# Films that contain silicon: calculated work function and density of states near the Fermi level

The work function and density of states near the Fermi level of 15 films that contain silicon were calculated with HSE06 in the unnamed plane-wave code, and the results are collected in the following table. The crystal structures used here had been relaxed beforehand with another method, r2SCAN.

| crystal | crystal structure | film | work function (eV) | DOS within 0.2 eV of the Fermi level (states/eV per atom) |
|---|---|---|---|---|
| TiRu2Si(110) | Heusler | 18.9 Å | 4.25 | 0.155 |
| Si5C3(11-20) | P3m1 | 7.9 Å | 4.94 | 0.193 |
| FeSi(110) | CsCl type | 13.5 Å | 4.94 | 0.198 |
| BaPt4Si4(100) | I4/m | 12.7 Å | 4.13 | 0.255 |
| LaAlSi2(11-20) | P-3m1 | 8.3 Å | 3.42 | 0.299 |
| YCu2Si2(100) | I4/mmm | 7.9 Å | 4.17 | 0.308 |
| Sc2AlSi2(100) | P4/mbm | 13.1 Å | 3.61 | 0.350 |
| VMo4Si2Ge(101) | I4/mcm | 6.5 Å | 4.29 | 0.459 |
| Hf2Si(100) | I4/mcm | 6.5 Å | 2.76 | 0.474 |
| Ni3Si(311) | Cu3Au type | 7.3 Å | 4.66 | 0.479 |
| Hf2TaSi2(100) | P4/mbm | 10.2 Å | 3.95 | 0.500 |
| Hf3Si2(101) | P4/mbm | 4.8 Å | 3.72 | 0.510 |
| ZrNi2Si2(100) | I4/mmm | 11.2 Å | 4.60 | 0.514 |
| TiTa2Si2(100) | P4/mbm | 6.6 Å | 4.21 | 0.648 |
| Cu2SiTe3(100) | Imm2 | 6.3 Å | 5.53 | 0.676 |

The density of states near the Fermi level is highest for Cu2SiTe3(100), at 0.676 states/eV per atom, and lowest for TiRu2Si(110), at 0.155 states/eV per atom. No clear connection between the density of states near the Fermi level and the work function can be read from these values. A similar density of states near the Fermi level does not guarantee a similar work function. For Hf2Si(100) and Ni3Si(311) the density of states near the Fermi level is 0.474 states/eV per atom and 0.479 states/eV per atom, but the work function is 2.76 eV and 4.66 eV.